The table holds calculated transverse speed of sound, shear modulus and mean nearest-neighbour distance. It covers 14 crystals of space group Fm-3m. The calculations used PBE in SIESTA 5.4.2.

```json
[
  {"crystal": "Cs2MoCl6", "transverse speed of sound (km/s)": 1.25, "shear modulus (GPa)": 5, "mean nearest-neighbour distance (Å)": 2.69},
  {"crystal": "Cs2NaGaF6", "transverse speed of sound (km/s)": 2.05, "shear modulus (GPa)": 19, "mean nearest-neighbour distance (Å)": 2.25},
  {"crystal": "FeCu2H6", "transverse speed of sound (km/s)": 1.47, "shear modulus (GPa)": 12, "mean nearest-neighbour distance (Å)": 1.70},
  {"crystal": "Na2LiAlF6", "transverse speed of sound (km/s)": 3.51, "shear modulus (GPa)": 36, "mean nearest-neighbour distance (Å)": 2.02},
  {"crystal": "Li3In", "transverse speed of sound (km/s)": 2.29, "shear modulus (GPa)": 16, "mean nearest-neighbour distance (Å)": 2.88},
  {"crystal": "Ba2TaAlO6", "transverse speed of sound (km/s)": 3.69, "shear modulus (GPa)": 100, "mean nearest-neighbour distance (Å)": 2.17},
  {"crystal": "Ba2TaSnO6", "transverse speed of sound (km/s)": 2.99, "shear modulus (GPa)": 64, "mean nearest-neighbour distance (Å)": 2.23},
  {"crystal": "Cs2InBiBr6", "transverse speed of sound (km/s)": 1.28, "shear modulus (GPa)": 7, "mean nearest-neighbour distance (Å)": 3.16},
  {"crystal": "Rb2MnF6", "transverse speed of sound (km/s)": 1.47, "shear modulus (GPa)": 8, "mean nearest-neighbour distance (Å)": 2.11},
  {"crystal": "Cs2PtCl6", "transverse speed of sound (km/s)": 1.46, "shear modulus (GPa)": 9, "mean nearest-neighbour distance (Å)": 2.65},
  {"crystal": "Ba2LaNbO6", "transverse speed of sound (km/s)": 2.68, "shear modulus (GPa)": 43, "mean nearest-neighbour distance (Å)": 2.26},
  {"crystal": "Ba2LuNbO6", "transverse speed of sound (km/s)": 3.50, "shear modulus (GPa)": 86, "mean nearest-neighbour distance (Å)": 2.23},
  {"crystal": "Cs2InSbBr6", "transverse speed of sound (km/s)": 1.33, "shear modulus (GPa)": 7, "mean nearest-neighbour distance (Å)": 3.11},
  {"crystal": "Cs2TeI6", "transverse speed of sound (km/s)": 1.16, "shear modulus (GPa)": 6, "mean nearest-neighbour distance (Å)": 3.25}
]
```

There is a negative tendency. Where the mean nearest-neighbour distance is larger, the transverse speed of sound is mostly lower. Not every pair fits. For Ba2TaSnO6 the mean nearest-neighbour distance is 2.23 Å and the transverse speed of sound is 2.99 km/s. For FeCu2H6 they are 1.70 Å and 1.47 km/s. The transverse speed of sound of Ba2TaSnO6 is higher, although its mean nearest-neighbour distance is larger. The tendency also fails for Ba2LaNbO6 compared with Rb2MnF6. Ba2LaNbO6 has the larger mean nearest-neighbour distance (2.26 Å against 2.11 Å). Its transverse speed of sound is nevertheless higher (2.68 km/s against 1.47 km/s).